We calculated mean nearest-neighbour distance and electron affinity for 7 films that contain copper with PBEsol in the unnamed code, and the results are collected in the table below.

| crystal | crystal structure | film | mean nearest-neighbour distance (Å) | electron affinity (eV) |
|---|---|---|---|---|
| Zn2CuAs2O8(001) | P-1 | 12.6 Å | 1.753 | 6.422 |
| AlCuO2(10-10) | P6_3/mmc | 4.9 Å | 1.834 | 3.396 |
| CuScO2(11-20) | P6_3/mmc | 6.4 Å | 1.855 | 2.094 |
| ZnCuO2(110) | – | 8 Å, Cu at the surface | 1.882 | 4.716 |
| SrCu2O3(100) | Cmmm | 3.9 Å | 1.928 | 4.478 |
| CuSiAsS(11-20) | R3m | 7.5 Å | 2.215 | 4.779 |
| Li7La3Cu2Bi6(10-10) | – | 12 Å, Cu at the surface | 2.748 | 4.362 |

For mean nearest-neighbour distance, the range runs from 1.753 Å for Zn2CuAs2O8(001) up to 2.748 Å for Li7La3Cu2Bi6(10-10). Knowing the electron affinity of a crystal here tells you little about its mean nearest-neighbour distance.